Results for films with (11-20) faces: electron affinity, band gap, mean nearest-neighbour distance and surface energy

This table holds calculated electron affinity, band gap, mean nearest-neighbour distance and surface energy for 11 films with (11-20) faces, obtained with PBEsol in GPAW 26.7.0.

```
crystal,crystal structure,film,electron affinity (eV),band gap (eV),mean nearest-neighbour distance (Å),surface energy (J/m²)
SrZn2P2(11-20),P-3m1,8.1 Å,2.71,1.2,2.493,0.8
Zn3BeSeS3(11-20),P3m1,7.5 Å,3.30,2.7,2.208,0.4
TlBiS2(11-20),R-3m,8.2 Å,3.38,1.4,2.688,0.3
NaInSe2(11-20),R-3m,4.0 Å,3.39,2.3,2.668,0.2
MgCdSeS(11-20),P3m1,4.2 Å,3.60,2.8,2.430,0.4
GaAs(11-20),wurtzite,10.0 Å,3.94,1.2,2.443,0.6
In2AsP(11-20),R3m,8.5 Å,4.01,1.1,2.547,0.6
AlP(11-20),wurtzite,9.7 Å,4.01,1.8,2.339,0.9
MnCdTeSe(11-20),R3m,4.4 Å,4.13,0.5,2.534,0.3
InBAs2(11-20),P3m1,3.8 Å,4.35,0.9,2.144,0.2
Hg2SeS(11-20),P3m1,8.5 Å,4.70,0.9,2.525,0.2
```

- A larger band gap tended to go with a smaller electron affinity.
- A counterexample was MgCdSeS(11-20) compared with SrZn2P2(11-20). Its band gap of 2.8 eV exceeded the 1.2 eV of SrZn2P2(11-20), but its electron affinity of 3.60 eV was larger than the 2.71 eV of SrZn2P2(11-20).
- Of all entries, the electron affinity was largest for Hg2SeS(11-20) (4.70 eV) and smallest for SrZn2P2(11-20) (2.71 eV).